# Crystals of space group Imma that contain germanium and their calculated mean nearest-neighbour distance and effective electron mass

Calculated values of the mean nearest-neighbour distance and effective electron mass are reported for 6 crystals of space group Imma that contain germanium. VASP was used throughout, with PBEsol as the method.

| crystal | mean nearest-neighbour distance (Å) | electron mass (mₑ) |
|---|---|---|
| SiGe2 | 2.4063 | 0.19 |
| ZnCdGeO4 | 1.9697 | 0.19 |
| Si2GeN4 | 1.8267 | 0.32 |
| Ge2SiN4 | 1.8948 | 0.40 |
| ZnGeSnO4 | 2.0580 | 0.97 |
| Ge2SnN4 | 1.9602 | 0.16 |

No clear relation between the mean nearest-neighbour distance and the effective electron mass is apparent in this table.